**Crystals with the wurtzite structure, calculated minimum direct gaps**

FLEUR calculations with LDA gave the minimum direct gaps of the 13 crystals with the wurtzite structure tabulated below. Before these calculations, each structure was relaxed with PBEsol. The formula, not the calculation, gives the mean atomic mass.

\begin{tabular}{lrr}
\hline
crystal & mean atomic mass (u) & minimum direct gap (eV) \\
\hline
BeO & 12.51 & 7.56 \\
LiCl & 21.20 & 5.56 \\
AlN & 20.49 & 4.14 \\
MgS & 28.18 & 3.19 \\
BP & 20.89 & 2.72 \\
MgTe & 75.95 & 2.27 \\
GaN & 41.87 & 1.95 \\
AlAs & 50.95 & 1.65 \\
ZnTe & 96.49 & 1.12 \\
AgI & 117.39 & 1.08 \\
CdS & 72.23 & 0.94 \\
AgCl & 71.66 & 0.89 \\
SnS & 75.38 & 0.64 \\
\hline
\end{tabular}

Crystals with a larger minimum direct gap mostly have a lower mean atomic mass. The tendency fails for MgTe compared with AgCl: minimum direct gap 2.27 eV against 0.89 eV, yet mean atomic mass 75.95 u against 71.66 u, so its mean atomic mass is higher despite its larger minimum direct gap. AgI is also an exception: its minimum direct gap is larger than that of SnS (1.08 eV against 0.64 eV), yet its mean atomic mass, 117.39 u, is higher than the 75.38 u of SnS. The largest minimum direct gap belongs to BeO (7.56 eV), the smallest minimum direct gap to SnS (0.64 eV).